Calculated distance to the site's neighbours, substitution energy and change in volume per atom of silver-doped crystals

With PBEsol in VASP, the distance to the site's neighbours, substitution energy and change in volume per atom were calculated for 9 silver-doped crystals. The table collects the results.

\begin{tabular}{lrrrrr}
\hline
crystal & crystal structure & defect & mean distance to neighbours (Å) & substitution energy (eV) & change in volume (\%) \\
\hline
Zr3Au & Pm-3n & Ag-doped, cell of 32 atoms & 3.0631 & 1.4 & 0.23 \\
Al2Ru & I4/mmm & Ag-doped, −0.5\% biaxial strain in the (001) plane, cell of 27 atoms & 2.8076 & 2.5 & 0.63 \\
ZnHgS2 & P3m1 & Ag-doped, cell of 32 atoms & 2.4283 & 0.5 & -1.14 \\
K2Hg2BiSb & P-6m2 & Ag-doped, cell of 24 atoms & 2.7315 & 0.5 & -0.02 \\
Au & fcc & Ag-doped, cell of 27 atoms & 2.8767 & -0.2 & -0.11 \\
TaNbRu6 & P4/mmm & Ag-doped, cell of 32 atoms & 2.7702 & 0.7 & 0.48 \\
MnAl2Te4 & I-42m & Ag-doped, cell of 28 atoms & 2.7385 & -0.1 & -0.36 \\
In & fcc & Ag-doped, cell of 27 atoms & 3.2248 & 0.3 & -1.50 \\
Pd2Si & antifluorite & Ag-doped, cell of 24 atoms & 2.5180 & 1.6 & 1.02 \\
\hline
\end{tabular}

Knowing the change in volume per atom of a crystal here says little about its distance to the site's neighbours. Of all entries, Ag-doped In has the largest distance to the site's neighbours (3.2248 Å) and Ag-doped ZnHgS2 the smallest (2.4283 Å). Neutral defects only are considered here. Their energies count atoms as exchanged with the pure elements.